Listed below are 12 crystals that contain tantalum with their minimum optical phonon frequency, formation energy and mean nearest-neighbour distance, calculated in UPET 0.3.1 at the PET-OMAD-S level.

\begin{tabular}{lrrr}
\hline
crystal & min. optical phonon at Γ (cm⁻¹) & formation energy (eV/atom) & mean nearest-neighbour distance (Å) \\
\hline
TiTaAg2 (P-6m2) & 57 & 0.1830 & 2.80 \\
Ta3W2 (Fmmm) & 50 & -0.0163 & 2.75 \\
ZrTaSi2 (Pmmm) & -98 & -0.4294 & 2.65 \\
ScTaInAs (Pmmn) & -48 & -0.3263 & 2.61 \\
Ta3Si (Pm-3n) & 86 & -0.3203 & 2.61 \\
TaNb3As2N2 (Cm) & 135 & -0.8115 & 2.32 \\
Ta3AlC (Pm-3m) & 152 & -0.2853 & 2.29 \\
Hf5TaCN5 (P3m1) & 70 & -1.6728 & 2.23 \\
ZrTa5C6 (P2/m) & 94 & -0.7605 & 2.22 \\
HfTaNbC3 (I4mm) & 126 & -0.8031 & 2.22 \\
ZrTa2N3 (P-3m1) & 102 & -1.3999 & 2.19 \\
Ta2NbN3 (P-6) & 153 & -1.3117 & 2.08 \\
\hline
\end{tabular}

The formation energy is highest for TiTaAg2, at 0.1830 eV/atom, and lowest for Hf5TaCN5, at -1.6728 eV/atom. As a tendency, the crystals with the larger mean nearest-neighbour distances also have the higher formation energies. ZrTaSi2 and Ta3AlC depart from this tendency. The mean nearest-neighbour distance of ZrTaSi2 is larger (2.65 Å against 2.29 Å), but its formation energy is lower (-0.4294 eV/atom against -0.2853 eV/atom). Hf5TaCN5 and ZrTa5C6 have nearly the same mean nearest-neighbour distance (2.23 Å and 2.22 Å) but clearly different formation energies (-1.6728 eV/atom and -0.7605 eV/atom). A mean formation energy of -1.2990 eV/atom is found for the 4 crystals that contain nitrogen, compared with -0.3448 eV/atom for the rest. The table lists phonon frequencies, with imaginary frequencies entered as negative numbers. Any negative entry means the structure is not stable in this arrangement. Whether each of these crystals can be made is not settled by such calculations, and some of them exist only on paper.